Calculated values of the density of states near the Fermi level, lattice parameter b and lattice parameter a for 17 crystals of space group Pm that contain silicon are summarized below. The calculations used LAK as implemented in VASP 6.6.1. The mean atomic mass in the table is not a result of the calculations but follows directly from the formula.

```
crystal	DOS within 0.2 eV of the Fermi level (states/eV per atom)	b (Å)	mean atomic mass (u)	a (Å)
Ti2NbNi2Si3	0.78	3.5500	48.8	4.5221
NiPt3Si4	0.26	3.5347	94.5	5.5338
NiPtIr2Si4	0.23	3.4710	93.8	5.4241
PdPtIr2Si4	0.16	3.5311	99.8	5.5108
HfTi2Ni2Si3	0.79	3.6904	59.5	4.7299
ZrTi3Si4	0.28	3.6850	43.4	5.1187
ZrCoPt2Si4	0.31	3.2191	81.6	6.0656
ZrTi2Ni2Si3	0.93	3.7088	48.6	4.6892
PdPt3Si4	0.24	3.5756	100.5	5.6784
NiPdPt2Si4	0.27	3.5120	83.5	5.5224
CoPd2PtSi4	0.25	3.4476	72.4	5.5270
Zr3NbSi2Ge2	0.41	3.8616	71.0	5.3482
TiCoPt2Si4	0.27	3.4876	76.2	5.4340
ZrNb3Si4	0.48	3.7754	60.3	5.1544
CoPd3Si3Ge	0.29	3.3567	66.9	5.6425
HfNb3Si3Ge	0.52	3.7851	76.8	5.1394
Zr2Ni2Si3Ge	0.52	3.0061	57.1	6.0786
```

The values of the lattice parameter b span a range between Zr2Ni2Si3Ge, at 3.0061 Å, and Zr3NbSi2Ge2, at 3.8616 Å. As a rule, though not without exceptions, the crystals with the larger lattice parameters b show the smaller lattice parameters a.

An example that departs from the trend is PdPt3Si4. Its lattice parameter b of 3.5756 Å lies above the 3.4710 Å of NiPtIr2Si4, yet its lattice parameter a is larger: 5.6784 Å against 5.4241 Å. The 4 crystals that contain niobium have a mean lattice parameter b of 3.7430 Å, the others one of 3.4789 Å. Ti2NbNi2Si3 and PdPt3Si4 have nearly the same lattice parameter b, 3.5500 Å and 3.5756 Å, but clearly different lattice parameters a, 4.5221 Å and 5.6784 Å.